Crystals that contain tungsten: mean nearest-neighbour distances

We ran PET-OMat-S calculations in UPET for 12 crystals that contain tungsten. The table shows the resulting mean nearest-neighbour distances. The mean atomic mass is not a calculated result. It follows from the formula.

```
crystal	structure	mean atomic mass (u)	mean nearest-neighbour distance (Å)
Nb3W2Mo	P3m1	123.72	2.792
NbW	Cmm2	138.37	2.782
CoW	Pmma	121.39	2.570
TaNbW2S8	Cmmm	74.83	2.400
TaWN	R3m	126.27	2.176
W6C5	C2/m	105.74	2.163
Ba2CuWO6	I4/mmm	61.80	2.147
VW2N3	R32	76.77	2.145
TaWMo2C4	P-6m2	75.59	2.092
BaWO4	I4_1/amd	64.19	1.973
WPbO4	I4_1/a	75.84	1.965
WMoTeO9	P-3m1	45.95	1.907
```

A higher mean atomic mass tends to go with a larger mean nearest-neighbour distance. The trend fails for WPbO4 and Ba2CuWO6. WPbO4 has the higher mean atomic mass of the two, 75.84 u against 61.80 u. Still, its mean nearest-neighbour distance is smaller, at 1.965 Å against 2.147 Å. This also happens for VW2N3 and TaNbW2S8. VW2N3 has the higher mean atomic mass, 76.77 u compared with 74.83 u. Still, the mean nearest-neighbour distance of VW2N3 is smaller, 2.145 Å compared with 2.400 Å. Of all crystals here, Nb3W2Mo has the largest mean nearest-neighbour distance (2.792 Å) and WMoTeO9 the smallest mean nearest-neighbour distance (1.907 Å).